**A table of net spin moment per atom and density of states near the Fermi level for films that contain iron**

We start with a table of 7 films that contain iron. Its columns show the net spin moment per atom and density of states near the Fermi level, each calculated with FLEUR at the LDA level. Before these calculations, the crystal structures were relaxed with a different method, PBEsol.

```
crystal         crystal structure                     film  net moment per atom (μB)  DOS within 0.2 eV of the Fermi level (states/eV per atom)
FeB4(010)                    Pnnm                   13.2 Å                      0.02                                                      0.235
LiFe6Ge4(0001)               R-3m                   19.1 Å                      0.85                                                      0.783
FeNi(101)                       –  10 Å, Fe at the surface                      1.57                                                      0.973
FePt(110)                  P4/mmm                    5.7 Å                      1.67                                                      1.109
Fe3Pt(111)                      –  11 Å, Fe at the surface                      1.95                                                      1.448
FeCo(010)                    Cmmm                   11.9 Å                      2.12                                                      1.150
Fe3Co2(001)                I4/mmm                    7.0 Å                      2.39                                                      1.444
```

Broadly speaking, where the net spin moment per atom is larger, the density of states near the Fermi level is higher as well. Not every pair follows this. The density of states near the Fermi level of FeCo(010) (1.150 states/eV per atom) is lower than that of Fe3Pt(111) (1.448 states/eV per atom), even though FeCo(010) has a larger net spin moment per atom, 2.12 μB against 1.95 μB. The density of states near the Fermi level ranges from 0.235 states/eV per atom for FeB4(010) up to 1.448 states/eV per atom for Fe3Pt(111).